The table lists the band gaps of 10 crystals that contain tin, which we calculate with DD-RSH-CAM in VASP 6.6.1. A relaxation with HSE06 provides the crystal structures used here. The mean atomic mass follows from the formula alone and is not a result of the calculations.

```
crystal            structure  mean atomic mass (u)  band gap (eV)
SnSe2                  I-42d                    92            2.6
Mg2SiSnAs4               I-4                    62            1.8
SnS2                   Fd-3m                    61            2.5
BaSnO3      cubic perovskite                    61            3.9
Cd4SiSnO8               P2/m                    52            3.0
SnO2                   I-42d                    50            6.7
SnO2                  rutile                    50            4.1
SnSiO4                  P6_3                    35            8.2
Si5SnN8                   Pm                    27            5.5
Li8ZrSnO8               Amm2                    22            6.9
```

The band gap mostly decreases as the mean atomic mass increases: a higher mean atomic mass usually comes with a smaller band gap. SnSe2 departs from this trend: its mean atomic mass is higher than that of Mg2SiSnAs4 (92 u against 62 u), yet its band gap is larger (2.6 eV against 1.8 eV). Crystals that contain oxygen, 6 in number, reach a mean band gap of 5.5 eV, while the others reach 3.1 eV. These calculations do not establish that every crystal listed can be synthesised. Some are known only as theoretical structures.